Computed Debye temperature, band gap and Young's modulus of crystals that contain sodium

This data set lists the Debye temperature, band gap and Young's modulus of 14 crystals that contain sodium, all calculated with PBE in Quantum ESPRESSO.

\begin{tabular}{lrrrr}
\hline
crystal & structure & elastic Debye temperature (K) & band gap (eV) & Young's modulus (GPa) \\
\hline
Na4BrCl3 & I4/mmm & 269.67 & 4.67 & 33.20 \\
Na4H3I & Pm-3m & 280.41 & 2.93 & 28.75 \\
Na2NiF6 & Fm-3m & 288.24 & 1.60 & 33.58 \\
NaLiS & half-Heusler & 320.34 & 3.08 & 31.15 \\
Na4HCl3 & Pm-3m & 326.49 & 4.07 & 35.89 \\
CsRbNa4B2O6 & Pmm2 & 327.45 & 3.05 & 52.45 \\
NaLiSc2F8 & P2/m & 359.26 & 5.97 & 51.25 \\
Na4SeSO8 & F222 & 369.90 & 3.66 & 51.85 \\
Na4H3Cl & Pm-3m & 414.38 & 3.35 & 39.78 \\
Na2HF & P4/mmm & 471.77 & 3.53 & 57.21 \\
Na2LiAlF6 & Fm-3m & 497.30 & 6.53 & 81.72 \\
Na2NbSbO6 & Fm-3m & 665.45 & 2.52 & 258.15 \\
KNaNbSbO6 & F-43m & 667.11 & 2.27 & 266.80 \\
NaLi3H4 & Pm-3m & 854.19 & 3.47 & 71.52 \\
\hline
\end{tabular}

The Debye temperature ranges from 269.67 K for Na4BrCl3 to 854.19 K for NaLi3H4. In most cases, a crystal whose Debye temperature is higher also has a Young's modulus that is higher, although there are exceptions. Compare Na4H3Cl with CsRbNa4B2O6. Although Na4H3Cl has the higher Debye temperature (414.38 K, against 327.45 K for CsRbNa4B2O6), its Young's modulus of 39.78 GPa is lower than the 52.45 GPa of CsRbNa4B2O6. NaLi3H4 and Na2NbSbO6 also go against the tendency. Of the two, NaLi3H4 has the higher Debye temperature (854.19 K versus 665.45 K), and still its Young's modulus is lower, with 71.52 GPa for NaLi3H4 against 258.15 GPa for Na2NbSbO6.